This table summarizes mean nearest-neighbour distance and formation energy of 9 crystals that contain nitrogen, as computed at the r2SCAN level with VASP.

\begin{tabular}{lrrr}
\hline
crystal & structure & mean nearest-neighbour distance (Å) & formation energy (eV/atom) \\
\hline
ScAlN2 & R3m & 1.948 & -1.640 \\
AlAsPN & Pmm2 & 2.082 & -0.161 \\
MgZn2N2 & P-3m1 & 2.083 & -0.356 \\
NbVN2 & P-6m2 & 2.124 & -1.314 \\
TiTa2NbN4 & I-4m2 & 2.170 & -1.296 \\
TaNbN2 & P4/mmm & 2.203 & -1.065 \\
ZrHf2TiN4 & C2/m & 2.204 & -1.970 \\
Hf4NbN5 & I4/mmm & 2.219 & -1.840 \\
Al4Sb2PN & R3m & 2.301 & -0.241 \\
\hline
\end{tabular}

We find the smallest mean nearest-neighbour distance for ScAlN2, 1.948 Å, and the largest for Al4Sb2PN, 2.301 Å. Across these crystals, mean nearest-neighbour distance does not follow formation energy in any evident way.